# Computed elastic constant C33 and maximum zone-centre phonon frequency without LO shift of crystals of three elements

For 6 crystals of three elements, the elastic constant C33 and maximum zone-centre phonon frequency without LO shift given here were obtained from calculations with PET-OMat-S, performed in UPET.

\begin{tabular}{lrr}
\hline
crystal & C33 (GPa) & max. phonon at Γ, no LO shift (cm⁻¹) \\
\hline
RbBiTe2 (R-3m) & 38.8 & 123.4 \\
SrPtSi3 (I4mm) & 170.3 & 359.4 \\
Mn2TeS (P3m1) & 67.2 & 279.4 \\
NbCrC2 (P4/mmm) & 470.0 & 615.1 \\
Ba2ZrTe4 (I4/mmm) & 65.0 & 180.7 \\
AlCu2W (P4/mmm) & 186.5 & 292.2 \\
\hline
\end{tabular}

As a rule, though with some deviations, the crystals whose maximum zone-centre phonon frequency without LO shift is higher are also those whose elastic constant C33 is higher. SrPtSi3 and AlCu2W do not follow the tendency. The maximum zone-centre phonon frequency without LO shift is 359.4 cm⁻¹ for SrPtSi3 and 292.2 cm⁻¹ for AlCu2W, so higher for SrPtSi3, while the elastic constant C33 of SrPtSi3 (170.3 GPa) is lower than that of AlCu2W (186.5 GPa). The 3 crystals that contain tellurium have a mean maximum zone-centre phonon frequency without LO shift of 194.5 cm⁻¹, while the remaining crystals have a mean of 422.2 cm⁻¹.